The 11 crystals of space group P3m1 in the table below were calculated with PBE+D3(BJ) in the unnamed code, and for each we give the lattice parameter a and Fermi velocity.

| crystal | a (Å) | mean Fermi velocity (×10⁵ m/s) |
|---|---|---|
| AuBSe2 | 3.061 | 8.1 |
| TaSeS | 3.385 | 5.4 |
| AuBiS2 | 4.196 | 4.9 |
| ZrTeSe | 3.801 | 4.2 |
| HfTeS | 3.741 | 3.9 |
| InAuS2 | 4.132 | 3.7 |
| SnSbCl | 4.343 | 3.2 |
| VSeS | 3.225 | 3.1 |
| TlAuS2 | 4.166 | 3.0 |
| ScInGeS | 4.391 | 2.8 |
| ScInSiS | 4.367 | 2.6 |

- At the top end of the Fermi velocity values sits AuBSe2 with 8.1 ×10⁵ m/s. At the bottom end is ScInSiS with 2.6 ×10⁵ m/s.
- On the whole, the lattice parameter a falls as the Fermi velocity rises.
- One departure concerns AuBiS2 and VSeS. With 4.9 ×10⁵ m/s, AuBiS2 has a higher Fermi velocity than VSeS with 3.1 ×10⁵ m/s, but its lattice parameter a is larger: 4.196 Å compared with 3.225 Å.
- Of the crystals listed, 4 contain selenium. Their Fermi velocity averages 5.2 ×10⁵ m/s, against 3.4 ×10⁵ m/s for the remaining ones.